**Calculated density and volume per atom of crystals of space group Fmmm that contain tungsten**

The table below lists the density and volume per atom of 17 crystals of space group Fmmm that contain tungsten. I calculate all values with r2SCAN in VASP.

```
crystal    density (g/cm³)  volume per atom (Å³)
Ta3W2                 17.7                 17.13
W2Mo                  16.2                 15.88
W3Mo2Si10              8.5                 13.41
W6Mo                  18.1                 15.72
TiW6                  17.1                 15.99
Ta2W3                 18.2                 16.66
W2MoSi6                8.7                 13.42
Nb3W2                 12.6                 17.04
Ti2W5                 15.0                 16.02
ZrW6                  17.0                 16.63
ReW2                  19.7                 15.57
W2S3O3                 5.6                 18.81
AgW2                  16.1                 16.34
NbW2                  15.5                 16.43
TaW6                  18.8                 16.22
NbW6                  17.5                 16.20
NiW4                  17.7                 14.92
```

The volume per atom ranges from 13.41 Å³ for W3Mo2Si10 up to 18.81 Å³ for W2S3O3. The density tells you little about the volume per atom here. The two show no clear link in this table. Density is the mean atomic mass divided by the volume per atom. With the mass in u and the volume in Å³, multiplying by 1.6605 gives g/cm³. The crystals that contain molybdenum (4 of them) have a mean volume per atom of 14.61 Å³, the others one of 16.46 Å³.